For 10 sheets that contain selenium, the electron affinity and band gap were computed with VASP 6.6.1 using r2SCAN+D3(BJ). The values are collected in the table below. The crystal structures had been relaxed beforehand with PBE+D3(BJ).

| crystal | form | electron affinity (eV) | band gap (eV) |
|---|---|---|---|
| P2Se3 | 2 layers | 3.65 | 1.869 |
| Al2SeS | single layer | 3.92 | 2.395 |
| GaSe | turned 180°, Se over Ga | 3.78 | 1.972 |
| GeSn3Se8 | single layer | 5.52 | 0.648 |
| Sb2Se3 | single layer | 4.29 | 1.050 |
| Bi2TeSe2 | 3 layers | 4.73 | 0.913 |
| Bi4Se3S3 | single layer | 5.07 | 1.304 |
| InBiSe3 | single layer | 5.10 | 0.856 |
| Bi2Se3 | single layer | 4.95 | 1.267 |
| As2Se3 | 2 layers | 4.39 | 0.920 |

Where the band gap is larger, the electron affinity is usually smaller. Counter to this trend, the band gap of Bi4Se3S3 (1.304 eV) is larger than that of As2Se3 (0.920 eV), and yet the electron affinity of Bi4Se3S3 (5.07 eV) is larger than that of As2Se3 (4.39 eV). Of the crystals listed, Al2SeS has the largest band gap, at 2.395 eV, and GeSn3Se8 the smallest, at 0.648 eV.